# Computed density of states near the Fermi level and formation energy for a set of crystals of three elements

Listed below are 18 crystals of three elements together with their density of states near the Fermi level and formation energy, as calculated with PBE in GPAW. Only the mean atomic mass is not a calculated quantity here. It is determined by the chemical formula.

| crystal | structure | mean atomic mass (u) | DOS within 0.2 eV of the Fermi level (states/eV per atom) | formation energy (eV/atom) |
|---|---|---|---|---|
| KNaBr3 | R-3c | 60 | 1.26 | -1.244 |
| ZrHfSi2 | P2_1/m | 81 | 0.25 | -0.883 |
| TiNbB2 | Pmn2_1 | 41 | 0.39 | -0.829 |
| ZrVSi | P4/nmm | 57 | 0.50 | -0.769 |
| YMgGe | Cmcm | 62 | 0.56 | -0.578 |
| InPd5P | P4/mmm | 97 | 0.16 | -0.549 |
| YAlNi4 | P-6m2 | 58 | 0.71 | -0.468 |
| Li3ZnSn | R3m | 41 | 0.21 | -0.320 |
| NaSn2As2 | R-3m | 82 | 0.33 | -0.255 |
| AgInTe2 | R3m | 119 | 0.20 | -0.243 |
| YCo4Ni | P-6m2 | 64 | 1.37 | -0.144 |
| ZrAl2Pb | Pmm2 | 88 | 0.46 | -0.037 |
| NaCuSn | P6_3/mmc | 68 | 0.37 | -0.027 |
| Ni3Si4Ge | R3 | 45 | 0.41 | -0.021 |
| FeCu3Si4 | R3 | 45 | 0.44 | 0.063 |
| Co3Ni2Ru | P3m1 | 66 | 1.15 | 0.077 |
| NbTlGe2 | P6_3mc | 111 | 0.48 | 0.283 |
| KInCu | half-Heusler | 72 | 0.58 | 0.324 |

The density of states near the Fermi level is highest for YCo4Ni (1.37 states/eV per atom) and lowest for InPd5P (0.16 states/eV per atom). In this table, the density of states near the Fermi level and the mean atomic mass show no clear relation to each other. If we separate out the 4 crystals that contain nickel, their mean density of states near the Fermi level comes to 0.91 states/eV per atom, while the rest average 0.44 states/eV per atom.